**The layer spacing, energy above the bulk and mean nearest-neighbour distance of sheets that contain nitrogen**

We calculated the layer spacing, energy above the bulk and mean nearest-neighbour distance for 6 sheets that contain nitrogen with PET-OMAD-S+D3(BJ) in UPET. The results are given in the table.

| crystal | form | layer spacing (Å) | energy above the bulk (J/m²) | mean nearest-neighbour distance (Å) |
|---|---|---|---|---|
| AgNO2 | 2 layers | 3.67 | 0.477 | 1.4539 |
| B4PN3 | 3 layers | 3.72 | 0.417 | 1.5090 |
| Zn2NCl | 4 layers | 6.33 | 0.504 | 2.0257 |
| NbAlBr2N2 | 2 layers | 5.41 | 0.570 | 2.1739 |
| ZrTiN2Cl2 | 2 layers | 8.86 | 0.463 | 2.2062 |
| ZrNCl | 2 layers | 8.92 | 0.446 | 2.3104 |

We found no clear connection between layer spacing and energy above the bulk among these crystals. The energy above the bulk was highest for NbAlBr2N2 and lowest for B4PN3, with values of 0.570 J/m² and 0.417 J/m².